Computed volume per atom and elastic constant C44 for crystals that contain tantalum

Using SIESTA, the volume per atom and elastic constant C44 were calculated at the LDA level for 9 crystals that contain tantalum, and the values are summarised in the following table. Unlike the other columns, the mean atomic mass is obtained from the formula rather than from the calculations.

| crystal | structure | mean atomic mass (u) | volume per atom (Å³) | C44 (GPa) |
|---|---|---|---|---|
| CsRb2TaO8 | I-42m | 51 | 16.0 | 7.30 |
| Rb3TaO8 | I-42m | 47 | 15.3 | 12.61 |
| TaNb3S8 | R3m | 60 | 18.1 | 13.15 |
| TaN | rock salt | 97 | 10.3 | 58.10 |
| LiTaNbAgO6 | R3 | 48 | 11.1 | 62.41 |
| Ba2TaPO6 | P4/mmm | 58 | 13.1 | 96.13 |
| KTaO3 | cubic perovskite | 54 | 12.3 | 105.42 |
| TaCo6W | P-6m2 | 90 | 11.1 | 139.13 |
| TaN | NiAs type | 97 | 10.2 | 245.21 |

A larger volume per atom is, on the whole, accompanied by a lower elastic constant C44. KTaO3 and TaN (rock salt) depart from this pattern: with 12.3 Å³ against 10.3 Å³, KTaO3 has the larger volume per atom, yet its elastic constant C44 of 105.42 GPa is higher than the 58.10 GPa found for TaN (rock salt). TaN (NiAs type) shows the highest elastic constant C44 (245.21 GPa) and CsRb2TaO8 the lowest (7.30 GPa). TaN (rock salt) and TaN (NiAs type) have almost the same volume per atom (10.3 Å³ and 10.2 Å³) but clearly different values of the elastic constant C44 (58.10 GPa and 245.21 GPa). LDA usually gives volumes slightly smaller than measured, and so densities slightly too high.